Substitution energy, change in volume per atom and distance to the site's neighbours in a set of antimony-doped crystals

Listed below are 14 antimony-doped crystals together with their substitution energy, change in volume per atom and distance to the site's neighbours, each obtained from an r2SCAN+rVV10 calculation in the unnamed code.

<table>
<tr><th>crystal</th><th>crystal structure</th><th>defect</th><th>substitution energy (eV)</th><th>change in volume (%)</th><th>mean distance to neighbours (Å)</th></tr>
<tr><td>PdSeS</td><td>P2_1/c</td><td>Sb-doped, cell of 24 atoms</td><td>0.192</td><td>-2.435</td><td>2.538</td></tr>
<tr><td>WMoTe4</td><td>P-6m2</td><td>Sb-doped, cell of 24 atoms</td><td>1.294</td><td>-1.438</td><td>2.732</td></tr>
<tr><td>YScPt2Bi2</td><td>P-4m2</td><td>Sb-doped, cell of 24 atoms</td><td>-0.696</td><td>-0.722</td><td>2.735</td></tr>
<tr><td>Pb6Te2Se3S</td><td>P3m1</td><td>Sb-doped, cell of 36 atoms</td><td>1.776</td><td>-0.506</td><td>2.936</td></tr>
<tr><td>In4CuAg3Te8</td><td>P-4</td><td>Sb-doped, cell of 32 atoms</td><td>1.062</td><td>-0.323</td><td>2.697</td></tr>
<tr><td>W2Mo2Te5Se2S</td><td>Cm</td><td>Sb-doped, cell of 24 atoms</td><td>1.277</td><td>-0.216</td><td>2.767</td></tr>
<tr><td>Mg3Pb4Se4S3</td><td>R3m</td><td>Sb-doped, cell of 42 atoms</td><td>2.514</td><td>0.609</td><td>2.978</td></tr>
<tr><td>In3AgP2Te2</td><td>P-4m2</td><td>Sb-doped, cell of 32 atoms</td><td>2.083</td><td>1.283</td><td>2.834</td></tr>
<tr><td>Ge2Sn4Te3Se3</td><td>Pm</td><td>Sb-doped, cell of 24 atoms</td><td>0.631</td><td>1.360</td><td>3.074</td></tr>
<tr><td>AlAgHg2S4</td><td>I-42m</td><td>Sb-doped, cell of 32 atoms</td><td>1.906</td><td>2.115</td><td>2.666</td></tr>
<tr><td>BiFeO3</td><td>R3c</td><td>Sb-doped, cell of 40 atoms</td><td>2.002</td><td>2.244</td><td>1.991</td></tr>
<tr><td>W3MoTe4Se4</td><td>Pm</td><td>Sb-doped, cell of 24 atoms</td><td>2.468</td><td>2.383</td><td>2.935</td></tr>
<tr><td>Mo2TeSeS2</td><td>P3m1</td><td>Sb-doped, cell of 36 atoms</td><td>4.154</td><td>2.514</td><td>2.627</td></tr>
<tr><td>NbMoTe2Se2</td><td>P-6m2</td><td>Sb-doped, cell of 24 atoms</td><td>3.522</td><td>3.491</td><td>2.772</td></tr>
</table>

Taken as a whole, the table suggests that a higher substitution energy usually accompanies a larger change in volume per atom. Sb-doped Ge2Sn4Te3Se3 and Sb-doped Pb6Te2Se3S illustrate an exception: the change in volume per atom of Sb-doped Ge2Sn4Te3Se3 (1.360 %) is larger than that of Sb-doped Pb6Te2Se3S (-0.506 %), but the substitution energy of Sb-doped Ge2Sn4Te3Se3 (0.631 eV) is lower than that of Sb-doped Pb6Te2Se3S (1.776 eV). Sb-doped AlAgHg2S4 and Sb-doped Mg3Pb4Se4S3 also run against the tendency, in that the larger change in volume per atom belongs to Sb-doped AlAgHg2S4 (2.115 %, against 0.609 % for Sb-doped Mg3Pb4Se4S3), while the substitution energy of Sb-doped AlAgHg2S4, 1.906 eV, is lower than the 2.514 eV found for Sb-doped Mg3Pb4Se4S3. The 5 crystals that contain molybdenum have a mean substitution energy of 2.543 eV, against 1.274 eV for the rest. The highest substitution energy in the table belongs to Sb-doped Mo2TeSeS2 (4.154 eV). The lowest substitution energy belongs to Sb-doped YScPt2Bi2 (-0.696 eV).

Energies are quoted for neutral defects and refer to atoms being exchanged with the pure elements.